Here you find 11 helium interstitials, each with its gap between filled and empty levels and maximum shift of a host atom. These numbers come from PBEsol calculations run in VASP.

| crystal | crystal structure | defect | gap between filled and empty levels (eV) | max. shift of a host atom (Å) |
|---|---|---|---|---|
| InCuSe2 | P-4m2 | He interstitial, cell of 33 atoms | 0.00 | 0.09 |
| GaIn3P4 | P-43m | He interstitial, cell of 33 atoms | 0.81 | 0.03 |
| Ga4InN5 | I-4 | He interstitial, cell of 31 atoms | 1.24 | 0.04 |
| Si2C3 | I-4m2 | He interstitial, cell of 51 atoms | 1.32 | 0.06 |
| ZrMnO3 | R3c | He interstitial, cell of 41 atoms | 1.62 | 0.15 |
| MgZnO2 | P3m1 | He interstitial, cell of 37 atoms | 1.82 | 0.03 |
| MgZnS2 | P-4m2 | He interstitial, +1.5% biaxial strain in the (001) plane, cell of 33 atoms | 2.49 | 0.07 |
| Li2ZrTeO6 | R3 | He interstitial, cell of 41 atoms | 3.01 | 0.19 |
| GeO2 | I-42d | He interstitial, cell of 25 atoms | 3.83 | 0.04 |
| ZrO2 | Pnma | He interstitial, cell of 25 atoms | 4.26 | 0.01 |
| NaLiTa2O6 | R3 | He interstitial, cell of 41 atoms | 4.46 | 0.14 |

If you sort the crystals by gap between filled and empty levels, the maximum shift of a host atom does not rise or fall in any clear pattern. Averaged over the 3 crystals that contain zirconium, the maximum shift of a host atom is 0.12 Å. For the remaining crystals the mean is 0.06 Å.